Calculated band gaps of crystals with the wurtzite structure

The following table collects band gaps for 13 crystals with the wurtzite structure. These are calculated values, obtained with rSCAN using GPAW 26.7.0. These calculations start from structures that had been relaxed with PBEsol, not with the method used for the values themselves. Unlike the other columns, the mean atomic mass does not come from the calculations but from the formula of each crystal.

| crystal | band gap (eV) | mean atomic mass (u) |
|---|---|---|
| HgSe | 0.000 | 139.8 |
| PtSi | 0.000 | 111.6 |
| GaAs | 0.887 | 72.3 |
| BeTe | 2.505 | 68.3 |
| SnC | 1.260 | 65.4 |
| CuCl | 1.035 | 49.5 |
| BeSe | 3.636 | 44.0 |
| BAs | 1.335 | 42.9 |
| CuH | 0.789 | 32.3 |
| BeS | 4.016 | 20.5 |
| AlN | 4.893 | 20.5 |
| SiC | 2.679 | 20.0 |
| BeO | 8.477 | 12.5 |

A clear trend appears in BeO 8.477 eV, BeS 4.016 eV, BeSe 3.636 eV, BeTe 2.505 eV, where only one element changes down a group: the band gap decreases from each crystal to the next. Crystals with a larger band gap tend to have a lower mean atomic mass.

We should not read too much into this tendency. For BeTe the band gap is 2.505 eV and for CuH it is 0.789 eV, so BeTe has the larger band gap. Its mean atomic mass, however, is higher, at 68.3 u against 32.3 u. If we take the 4 crystals that contain beryllium, their mean band gap is 4.659 eV. For the remaining crystals it is 1.431 eV.